### Computed mean nearest-neighbour distance and density for a set of crystals that contain arsenic

The following table gives the mean nearest-neighbour distance and density of 9 crystals that contain arsenic, as calculated in VASP with rev-vdW-DF2. Unlike the other columns, the mean atomic mass comes from the formula alone, not from the calculations.

<table>
<tr><th>crystal</th><th>structure</th><th>mean nearest-neighbour distance (Å)</th><th>density (g/cm³)</th><th>mean atomic mass (u)</th></tr>
<tr><td>BiAs3Te4Se2</td><td>R3m</td><td>2.8746</td><td>6.57</td><td>110.2</td></tr>
<tr><td>As4SeS</td><td>Pc</td><td>2.4111</td><td>5.16</td><td>68.5</td></tr>
<tr><td>YGa2B3As6</td><td>P3m1</td><td>2.2982</td><td>5.56</td><td>59.2</td></tr>
<tr><td>AlBAs2</td><td>Pmm2</td><td>2.0698</td><td>3.62</td><td>46.9</td></tr>
<tr><td>Al2Ga3As2N3</td><td>R3m</td><td>2.0299</td><td>4.78</td><td>45.5</td></tr>
<tr><td>Cd2Si2As3Br3</td><td>Cm</td><td>2.6106</td><td>5.18</td><td>74.5</td></tr>
<tr><td>Tl3As5O9</td><td>P31m</td><td>1.9419</td><td>5.66</td><td>66.6</td></tr>
<tr><td>AlAs</td><td>rock salt</td><td>2.6484</td><td>4.55</td><td>51.0</td></tr>
<tr><td>GePbAs2</td><td>R3m</td><td>2.5422</td><td>5.80</td><td>107.4</td></tr>
</table>

Of the crystals in the table, BiAs3Te4Se2 has the highest density, at 6.57 g/cm³, and AlBAs2 has the lowest, at 3.62 g/cm³. In most cases, a higher mean atomic mass goes together with a higher density.

Comparing As4SeS with YGa2B3As6 shows an exception. The mean atomic mass of As4SeS is higher (68.5 u against 59.2 u), while its density is lower (5.16 g/cm³ against 5.56 g/cm³). As4SeS has heavier atoms than YGa2B3As6, which on its own would raise its density. Its atoms, however, take up more room: 22.03 Å³ per atom for As4SeS against 17.67 Å³ for YGa2B3As6. Because density is the ratio of mass to volume per atom, the volume difference decides the comparison.